## Point defects in crystals that contain nickel: change in volume per atom and distance to the site's neighbours

The table below lists 11 point defects in crystals that contain nickel with their change in volume per atom and distance to the site's neighbours. All values were calculated with SevenNet-0 in SevenNet 0.13.0.

| crystal | crystal structure | defect | change in volume (%) | mean distance to neighbours (Å) |
|---|---|---|---|---|
| NiSi2 | fluorite | Zn-doped, cell of 24 atoms | 3.38 | 2.5205 |
| NiCu9Pt2 | P4/mmm | 5.56% Au | 2.57 | 2.6291 |
| Mn2Fe3Ni7 | Fmmm | 4.76% Ag | 1.92 | 2.6221 |
| NiSbO3 | R3 | F-doped, cell of 40 atoms | 1.46 | 2.3168 |
| FeCo2Ni | P4/mmm | 12.5% Zn | 1.15 | 2.5408 |
| Co3NiSi8 | I4/mmm | 6.25% Ge | 0.89 | 2.3630 |
| Ni | fcc | Zn-doped, cell of 27 atoms | 0.70 | 2.4958 |
| Al2NiRu | Heusler | Mn-doped, cell of 32 atoms | 0.30 | 2.5769 |
| LaNiBN | P4/nmm | Fe-doped, cell of 32 atoms | 0.09 | 2.1000 |
| CoNiPt | P4/nmm | 25% Pd | -0.68 | 2.6536 |
| NiPt3 | Cu3Au type | 8.33% Zn | -0.87 | 2.7199 |

Sorting by distance to the site's neighbours does not bring any clear order into change in volume per atom for this set.